This entry covers 10 crystals of space group C2/m. Their longitudinal speed of sound, heat capacity at 300 K, bulk modulus and mean nearest-neighbour distance were calculated with PBEsol, using Quantum ESPRESSO.

```
crystal     longitudinal speed of sound (km/s)  isobaric heat capacity at 300 K (J/(K·mol of atoms))  bulk modulus (GPa)  mean nearest-neighbour distance (Å)
BaSrCd4As4                                3.81                                                  24.7                52.4                                2.810
Mg3Sb2                                    4.16                                                  24.2                45.1                                2.869
Na3ScIn2S6                                5.07                                                  23.8                52.2                                2.668
YIn2Cu3O6                                 5.45                                                  20.3               131.6                                1.914
Na2LiRh3O6                                5.93                                                  20.0               128.4                                2.115
NbAs2                                     5.95                                                  23.2               139.1                                2.600
Al2InCu3O6                                6.66                                                  18.8               165.6                                1.883
AlGa2Cu3O6                                6.70                                                  19.0               174.7                                1.876
In2Si2O7                                  7.01                                                  17.2               162.2                                1.721
Sc2Si2O7                                  8.82                                                  16.8               167.7                                1.713
```

Sorting by mean nearest-neighbour distance roughly sorts by heat capacity at 300 K in the same direction. The match is not exact. Mg3Sb2 has a larger mean nearest-neighbour distance than BaSrCd4As4, at 2.869 Å against 2.810 Å. Yet its heat capacity at 300 K is lower, at 24.2 J/(K·mol of atoms) against 24.7 J/(K·mol of atoms). Split the table into the 6 crystals that contain oxygen and the rest. The mean heat capacity at 300 K is 18.7 J/(K·mol of atoms) for the first group and 24.0 J/(K·mol of atoms) for the second.